**Results for crystals that contain silicon: density and bulk modulus**

Each of the 7 crystals that contain silicon in the table was calculated with BLYP in SIESTA, and the table gives the resulting density and bulk modulus.

| crystal | density (g/cm³) | bulk modulus (GPa) |
|---|---|---|
| CsRbSiF6 (F-43m) | 3.42 | 18.5 |
| TiSiO4 (F-43m) | 1.81 | 105.7 |
| NiSi (NiAs type) | 5.34 | 146.0 |
| NiSi (P2_13) | 5.92 | 150.6 |
| NiSi (CsCl type) | 5.96 | 158.3 |
| Si3N4 (P6_3/m) | 3.04 | 219.5 |
| Si3N4 (I-43d) | 3.30 | 231.7 |

- Sorting the crystals by density does not bring any clear order into their bulk moduli.
- The density ranges from 1.81 g/cm³ for TiSiO4 to 5.96 g/cm³ for NiSi (CsCl type).
- Averaged over the 3 crystals that contain nickel, the density is 5.74 g/cm³, while the remaining crystals average 2.89 g/cm³.